The table lists the maximum gap near the Fermi level and maximum atomic spin moment of 8 point defects in crystals that contain oxygen. All values were calculated with r2SCAN in the unnamed plane-wave code. PBEsol was used for the preceding structure relaxation.

```
crystal     crystal structure                                     defect  max. gap near the Fermi level (eV)  max. spin moment of an atom (μB)
BaMnO3       cubic perovskite           O interstitial, cell of 41 atoms                                 0.5                              2.37
K2TaSbO6                Fm-3m  close pair of N dopants, cell of 40 atoms                                 1.3                              0.71
TiSiO4                     C2                                    4.17% N                                 2.3                              0.54
ZnO                  wurtzite                                    4.17% N                                 1.0                              0.32
SiO2                   C222_1                  B-doped, cell of 36 atoms                                 5.8                              0.21
Sr2CrClO4                Pbcm                 Se-doped, cell of 32 atoms                                 0.2                              0.64
BaSrTi2O6                Pmm2                 Fe-doped, cell of 40 atoms                                 0.7                              3.10
Ba3ZrHf2O9             P4/mmm               Hf vacancy, cell of 29 atoms                                 3.1                              0.53
```

Where the maximum gap near the Fermi level is larger, the maximum atomic spin moment is mostly smaller. TiSiO4 with 4.17% N and ZnO with 4.17% N do not fit the tendency. The maximum gap near the Fermi level is 2.3 eV for TiSiO4 with 4.17% N and 1.0 eV for ZnO with 4.17% N. The maximum atomic spin moment is 0.54 μB for TiSiO4 with 4.17% N and 0.32 μB for ZnO with 4.17% N, so the maximum atomic spin moment of TiSiO4 with 4.17% N is larger.

Fe-doped BaSrTi2O6 too goes against the tendency when set beside Se-doped Sr2CrClO4. It has the larger maximum gap near the Fermi level of the two, 0.7 eV compared with 0.2 eV for Se-doped Sr2CrClO4. Its maximum atomic spin moment, 3.10 μB, is larger than the 0.64 μB found for Se-doped Sr2CrClO4. The maximum gap near the Fermi level is largest for B-doped SiO2, with 5.8 eV. It is smallest for Se-doped Sr2CrClO4, with 0.2 eV.